## Crystals that contain selenium: calculated elastic constant C33, elastic constant C13 and Poisson's ratio

The table below lists the elastic constant C33, elastic constant C13 and Poisson's ratio of 13 crystals that contain selenium, calculated at the Stillinger-Weber level with LAMMPS 22 Jul 2025.

\begin{tabular}{lrrr}
\hline
crystal & C33 (GPa) & C13 (GPa) & Poisson's ratio \\
\hline
Zn6Te3SeS2 (P31m) & 121.9 & 55.3 & 0.33 \\
Zn4Te3Se (I-42m) & 92.0 & 51.2 & 0.32 \\
Hg4Se3S (P-4m2) & 75.1 & 45.3 & 0.34 \\
Hg3SeS2 (R3) & 98.1 & 44.3 & 0.34 \\
Zn6CdTe4Se3 (R3m) & 93.1 & 40.7 & 0.32 \\
Zn3Cd3TeSe3S2 (P31m) & 117.8 & 38.3 & 0.28 \\
Hg5Te3Se2 (I-4m2) & 61.3 & 37.9 & 0.35 \\
Zn3Cd2Te2Se3 (R3m) & 97.5 & 37.9 & 0.31 \\
ZnCd3SeS3 (P3m1) & 125.6 & 34.7 & 0.24 \\
Cd5HgSeS5 (P3m1) & 116.5 & 33.4 & 0.25 \\
Cd4TeSe2S (P3m1) & 97.9 & 30.0 & 0.27 \\
Cd4Te2SeS (P3m1) & 90.3 & 29.4 & 0.28 \\
Cd8Te3Se4S (R3m) & 91.5 & 29.3 & 0.27 \\
\hline
\end{tabular}

- A higher elastic constant C13 is mostly found in crystals whose Poisson's ratio is also higher.
- Not all pairs follow the trend. For Hg5Te3Se2, the Poisson's ratio is higher than for Zn4Te3Se (0.35 against 0.32), while the elastic constant C13 of Hg5Te3Se2 (37.9 GPa) is lower than that of Zn4Te3Se (51.2 GPa).
- Of all entries, Zn6Te3SeS2 shows the highest elastic constant C13, 55.3 GPa, and Cd8Te3Se4S the lowest, 29.3 GPa.